Here we give the distance to the site's neighbours and density of states near the Fermi level for 15 molybdenum-doped crystals. These are calculated values, obtained with r2SCAN in the unnamed plane-wave code.

| crystal | crystal structure | defect | mean distance to neighbours (Å) | DOS within 0.4 eV of the Fermi level (states/eV per atom) |
|---|---|---|---|---|
| HfAl3 | I4/mmm | Mo-doped, cell of 40 atoms | 2.8314 | 0.29 |
| TaAl3 | I4/mmm | Mo-doped, cell of 36 atoms | 2.8018 | 0.18 |
| Al3Ir | P6_3/mmc | Mo-doped, cell of 48 atoms | 2.7437 | 0.31 |
| Rh3W | P6_3/mmc | Mo-doped, cell of 24 atoms | 2.7080 | 0.70 |
| TaBe2 | cubic Laves | Mo-doped, cell of 24 atoms | 2.6974 | 0.53 |
| ZrTiSi4 | Amm2 | Mo-doped, cell of 30 atoms | 2.6760 | 0.31 |
| Rh | fcc | Mo-doped, cell of 27 atoms | 2.6597 | 1.20 |
| ZrB2 | P6/mmm | Mo-doped, cell of 54 atoms | 2.5199 | 0.15 |
| CoSi2 | fluorite | Mo-doped, cell of 24 atoms | 2.5189 | 0.26 |
| NbB2 | P6/mmm | Mo-doped, cell of 24 atoms | 2.4307 | 0.32 |
| VB2 | P6/mmm | Mo-doped, cell of 24 atoms | 2.3310 | 0.37 |
| Zr5C3N2 | R-3m | Mo-doped, cell of 30 atoms | 2.3012 | 0.24 |
| Ti2O | CdI2 type | Mo-doped, cell of 27 atoms | 2.2344 | 0.42 |
| TaN | WC type | Mo-doped, cell of 36 atoms | 2.2221 | 0.08 |
| TaVC2 | R-3m | Mo-doped, cell of 28 atoms | 2.2105 | 0.38 |

Set against the density of states near the Fermi level, the distance to the site's neighbours of these crystals shows no evident trend. Mean distance to the site's neighbours: 2.7923 Å for the 3 crystals that contain aluminium, 2.4592 Å for all others. Of all the crystals in the table, Mo-doped HfAl3 has the largest distance to the site's neighbours (2.8314 Å) and Mo-doped TaVC2 has the smallest distance to the site's neighbours (2.2105 Å).